### Point defects in crystals that contain oxygen: gap between filled and empty levels and maximum atomic spin moment

Listed below are 11 point defects in crystals that contain oxygen. For each, the gap between filled and empty levels and maximum atomic spin moment were calculated with r2SCAN+rVV10, using the unnamed plane-wave code.

```
crystal,crystal structure,defect,gap between filled and empty levels (eV),max. spin moment of an atom (μB)
ZnAlGaO4,Imma,"Sb-doped, cell of 28 atoms",0.200,0.10
K2Al2Sb2O7,P-3m1,"Sn-doped, cell of 26 atoms",1.087,0.10
YTaO4,C2/c,"Mg-doped, cell of 24 atoms",0.000,0.16
NbGaO4,C2/m,"Pb-doped, cell of 36 atoms",0.448,0.18
YGaO3,P6_3cm,"Cd-doped, cell of 30 atoms",0.362,0.19
LiTaO3,R3c,"Ni-doped, cell of 40 atoms",0.000,0.19
Ga4GeO8,C2/m,"P-doped, cell of 39 atoms",1.194,0.44
BaNiO2,Cmcm,12.5% Al,0.000,0.52
Y2O3,P-3m1,"P-doped, cell of 45 atoms",0.597,0.56
BiFeO3,R3c,"Pt-doped, cell of 40 atoms",0.000,3.87
InGaZnO4,R3m,"Fe-doped, cell of 49 atoms",1.309,3.95
```

The gap between filled and empty levels varies without a clear pattern when the crystals are compared by maximum atomic spin moment.